The longitudinal speed of sound, shear modulus and transverse speed of sound of crystals of space group P2_1/c, calculated

This table holds longitudinal speed of sound, shear modulus and transverse speed of sound of 9 crystals of space group P2_1/c, all worked out by calculation in VASP with PBEsol.

```
crystal    longitudinal speed of sound (km/s)  shear modulus (GPa)  transverse speed of sound (km/s)
HfS2                                     4.41                   44                             2.532
Ca2ZrSnS6                                5.50                   33                             2.966
BaLa2ZrO6                                5.02                   43                             2.691
HfSe2                                    3.54                   35                             2.043
ZnCdSe4                                  3.94                   24                             1.976
SrMgO4                                   6.45                   48                             3.440
CdP4                                     5.18                   30                             2.763
HfO2                                     5.76                  105                             3.186
MgAs2P2                                  5.04                   30                             2.869
```

As a rule, though with exceptions, a crystal with a higher longitudinal speed of sound here also has a higher transverse speed of sound. ZnCdSe4 goes against this. Its longitudinal speed of sound is higher than that of HfSe2 (3.94 km/s against 3.54 km/s), yet its transverse speed of sound is lower (1.976 km/s against 2.043 km/s).